The table lists 6 films that contain caesium together with their ionisation energy, band gap and electron affinity, as calculated with PBEsol in SIESTA. For the geometry, we relied on structures relaxed earlier with PBE.

```
crystal             crystal structure   film  ionisation energy (eV)  band gap (eV)  electron affinity (eV)
Cs2PtI3Cl3(11-20)                 R3m  4.0 Å                    5.61           1.47                    4.14
CsNaAu2(110)                   P4/mmm  5.6 Å                    3.08           0.29                    2.79
CsGaS2(001)                      C2/c  8.3 Å                    4.97           2.72                    2.25
CsKPtBr3Cl3(11-20)                R3m  7.5 Å                    6.48           1.74                    4.74
CsMgCl3(11-20)               P6_3/mmc  7.4 Å                    6.52           5.23                    1.30
CsTlICl(110)                     P4mm  3.5 Å                    4.84           3.03                    1.82
```

Of the crystals in the table, CsKPtBr3Cl3(11-20) has the largest electron affinity, at 4.74 eV, and CsMgCl3(11-20) the smallest, at 1.30 eV. On the whole, the band gap goes down as the electron affinity goes up, although some crystals may not fit the trend. CsKPtBr3Cl3(11-20) and CsNaAu2(110) go against this. The electron affinity of CsKPtBr3Cl3(11-20) is larger (4.74 eV versus 2.79 eV), but its band gap, 1.74 eV, is larger than the 0.29 eV of CsNaAu2(110).